### Calculated band gap, mean nearest-neighbour distance and energy above the bulk of sheets that contain iodine

This table holds calculated band gap, mean nearest-neighbour distance and energy above the bulk for 8 sheets that contain iodine. The calculations used r2SCAN+D3(BJ) as implemented in GPAW 26.7.0.

```
crystal              form  band gap (eV)  mean nearest-neighbour distance (Å)  energy above the bulk (J/m²)
MoPI             3 layers          0.000                               2.5610                         1.003
LiAuI4           2 layers          0.852                               2.7221                         0.261
Tl2Pt4Bi3I3  single layer          1.442                               2.7557                         0.435
Ag2IBr       single layer          2.073                               2.7841                         0.242
SbI3         single layer          2.459                               3.0362                         0.182
PbI2             3 layers          2.775                               3.2423                         0.172
CdI2         single layer          2.927                               3.0027                         0.190
MgI2             3 layers          4.273                               2.9247                         0.193
```

For PbI2 the mean nearest-neighbour distance is 3.2423 Å, the largest mean nearest-neighbour distance listed. For MoPI it is 2.5610 Å, the smallest mean nearest-neighbour distance listed. Where the energy above the bulk is higher, the mean nearest-neighbour distance is usually smaller. Compare Tl2Pt4Bi3I3 and LiAuI4: energy above the bulk 0.435 J/m² against 0.261 J/m², mean nearest-neighbour distance 2.7557 Å against 2.7221 Å. Despite the higher energy above the bulk, Tl2Pt4Bi3I3 has the larger mean nearest-neighbour distance.